A table of shear modulus, elastic constant C33 and volume per atom for crystals that contain sulfur

What follows is a table of 13 crystals that contain sulfur together with their shear modulus, elastic constant C33 and volume per atom. The values are not measured but calculated, using PET-MAD-S 1.6 as implemented in UPET.

```
crystal,structure,shear modulus (GPa),C33 (GPa),volume per atom (Å³)
Hg4Te3S,P-4m2,11.40,50,33.02
Mg2Cd2HgS5,R3m,16.50,94,24.46
Mg5Hg3SeS7,P3m1,17.09,87,24.42
Zn4Sb2S,P4/mmm,24.49,129,22.60
BeAg2PbS4,I-42m,18.78,90,21.97
CuAgHgGeS4,I-4,19.93,73,21.46
CuInS2,P-4m2,23.61,86,21.20
GaInS3,R3c,14.33,115,20.17
Ge4SeS7,R3m,31.57,122,19.90
MgHgS2,P4/mmm,33.02,111,19.70
HfSiS,P4/nmm,90.10,212,16.56
Zr2SN2,P6_3/mmc,56.89,260,14.60
Al2CS,R-3m,117.58,378,11.93
```

A tendency can be seen between the two properties, in that a higher shear modulus usually comes with a smaller volume per atom. Compare Zn4Sb2S and GaInS3. Although the shear modulus of Zn4Sb2S is higher (24.49 GPa against 14.33 GPa), its volume per atom (22.60 Å³) is larger than the 20.17 Å³ of GaInS3.